Crystals of three elements compared by density of states near the Fermi level and net spin moment per atom

This table covers 12 crystals of three elements. For each, it gives the density of states near the Fermi level and net spin moment per atom, calculated with PW91 in GPAW 26.7.0.

| crystal | DOS within 0.2 eV of the Fermi level (states/eV per atom) | net moment per atom (μB) |
|---|---|---|
| Cr2SeS (P3m1) | 0.7 | 2.00 |
| MnRh2Sn (Heusler) | 0.5 | 1.18 |
| MnInNi2 (Heusler) | 0.7 | 1.06 |
| NbMnRu2 (Heusler) | 0.7 | 1.02 |
| MnNi2Ge (Heusler) | 0.7 | 0.97 |
| Mg2MnIn (Heusler) | 0.7 | 0.95 |
| MnInCu2 (Heusler) | 0.4 | 0.93 |
| NbMn2Al (Heusler) | 0.8 | 0.50 |
| MnZnBe4 (F-43m) | 0.3 | 0.44 |
| TiAl2Co (Heusler) | 1.0 | 0.34 |
| Mn2AlW (Heusler) | 0.8 | 0.22 |
| InCuO2 (P-6m2) | 0.5 | 0.07 |

- Cr2SeS has the largest net spin moment per atom, 2.00 μB. InCuO2 has the smallest net spin moment per atom, 0.07 μB.
- We find no clear link between density of states near the Fermi level and net spin moment per atom in these crystals.
- The 3 crystals that contain aluminium have a mean net spin moment per atom of 0.35 μB. The others have a mean of 0.96 μB.